# Minimum direct gaps of crystals that contain selenium: calculated values

The minimum direct gaps of 9 crystals that contain selenium have been calculated with MS2, using GPAW. The results are collected in the following table. Prior to these calculations, all structures were relaxed with PBEsol. It should be kept in mind that the mean atomic mass is given by the formula alone.

| crystal | mean atomic mass (u) | minimum direct gap (eV) |
|---|---|---|
| MgZnSe2 (P3m1) | 62 | 2.11 |
| Sn2Pb3Te4Se (Cm) | 145 | 0.20 |
| AlGaSe3 (Cm) | 67 | 1.35 |
| TaNbSe5 (Pmm2) | 96 | 0.90 |
| RbBSe3 (P2_1/c) | 67 | 2.18 |
| TaAg3Te2Se2 (Cmm2) | 115 | 1.81 |
| InSe (Pnnm) | 97 | 1.29 |
| Cd10TeSe8S (Cm) | 96 | 0.71 |
| MgZn2Se3 (I-4m2) | 65 | 2.13 |

A tendency is seen for the mean atomic mass to fall as the minimum direct gap rises: a larger minimum direct gap mostly goes with a lower mean atomic mass. This tendency is not followed by TaAg3Te2Se2 and TaNbSe5. Although TaAg3Te2Se2 has the larger minimum direct gap (1.81 eV, compared with 0.90 eV for TaNbSe5), its mean atomic mass of 115 u is higher than the 96 u of TaNbSe5.

RbBSe3 and MgZnSe2 also depart from the tendency. Although a larger minimum direct gap is obtained for RbBSe3 (2.18 eV, compared with 2.11 eV for MgZnSe2), its mean atomic mass of 67 u is higher than the 62 u found for MgZnSe2. For RbBSe3 a minimum direct gap of 2.18 eV was obtained, the largest in the set, and for Sn2Pb3Te4Se one of 0.20 eV, the smallest. The 3 crystals that contain tellurium have a mean minimum direct gap of 0.91 eV. For the others, the mean is 1.66 eV.